## Calculated density, formation energy and volume per atom of crystals that contain gold

Below, the density, formation energy and volume per atom are listed for 12 crystals that contain gold. These values were obtained from calculations with PET-OMat-S in UPET. The column with the mean atomic mass is given by the formula alone and is not a calculated result.

```
crystal	mean atomic mass (u)	density (g/cm³)	formation energy (eV/atom)	volume per atom (Å³)
TiAu4 (I4/m)	167	16.067	-0.31	17.27
Au7SiGe (P3m1)	164	15.211	0.08	17.95
Ag3Au (Cu3Au type)	130	12.131	-0.06	17.81
Ag4AuBi (C2)	140	11.602	0.04	19.98
InAuPdSb (F-43m)	135	10.705	0.01	20.94
In2NiAu (C2/m)	121	9.887	-0.15	20.38
GaAuTe2 (P-3m1)	130	8.420	-0.06	25.73
ScAuTe2 (P-3m1)	124	7.902	-0.68	26.12
Li2AuGe (F-43m)	71	7.705	-0.50	15.27
Au2BrCl (P3m1)	127	7.666	0.00	27.58
KEuAl2Au2 (Cm)	106	7.264	-0.37	24.35
CuAuBr2 (P3m1)	105	6.648	-0.15	26.25
```

Of all crystals listed, Au2BrCl has the largest volume per atom, at 27.58 Å³, and Li2AuGe the smallest, at 15.27 Å³. The density and the volume per atom broadly run in opposite directions: the crystals with a higher density mostly have a smaller volume per atom. Against this tendency, Ag4AuBi has a higher density than Li2AuGe (11.602 g/cm³ against 7.705 g/cm³) and still a larger volume per atom (19.98 Å³ against 15.27 Å³). Although Ag4AuBi has the larger volume per atom, it is the denser of the two because its atoms are heavier on average, at 140 u against 71 u for Li2AuGe. Density is the mean atomic mass divided by the volume per atom, so the heavier atoms outweigh the extra volume. Likewise, ScAuTe2 does not follow the tendency when set beside KEuAl2Au2. At 7.902 g/cm³, its density is higher than the 7.264 g/cm³ of KEuAl2Au2, while its volume per atom (26.12 Å³) is larger than that of KEuAl2Au2 (24.35 Å³). The larger volume per atom of ScAuTe2 would by itself give a lower density. It is outweighed, however, by a mean atomic mass of 124 u, against 106 u for KEuAl2Au2, and since density is mean atomic mass divided by volume per atom, ScAuTe2 ends up the denser of the two.